### Calculated values for crystals of space group C2/c: volume per atom and band gap

Here we turn to 11 crystals of space group C2/c. Their volume per atom and band gap, as listed in the table, come from calculations with PBEsol performed in SIESTA 5.4.2. The column for mean atomic mass stands apart from the others, being derived from the formula rather than calculated.

| crystal | volume per atom (Å³) | mean atomic mass (u) | band gap (eV) |
|---|---|---|---|
| CaC2 | 15.509 | 21.4 | 1.54 |
| NaNiS2 | 18.011 | 36.5 | 0.00 |
| K2HfF6 | 14.112 | 41.2 | 6.52 |
| PdP2 | 16.474 | 56.1 | 0.28 |
| Na3I2Cl | 29.486 | 59.7 | 3.70 |
| NaNiSe2 | 21.114 | 59.9 | 0.00 |
| VWN2 | 9.296 | 65.7 | 0.00 |
| LaBiO4 | 14.884 | 68.6 | 0.50 |
| NaNiTe2 | 25.363 | 84.2 | 0.00 |
| PdAs2 | 19.457 | 85.4 | 0.26 |
| Pt4B3 | 11.630 | 116.1 | 0.00 |

The mean atomic mass gives little indication of the volume per atom here. Of the crystals listed, Na3I2Cl has the largest volume per atom, at 29.486 Å³, and VWN2 the smallest, at 9.296 Å³. As a rule, PBEsol gives band gaps that are smaller than those found by measurement.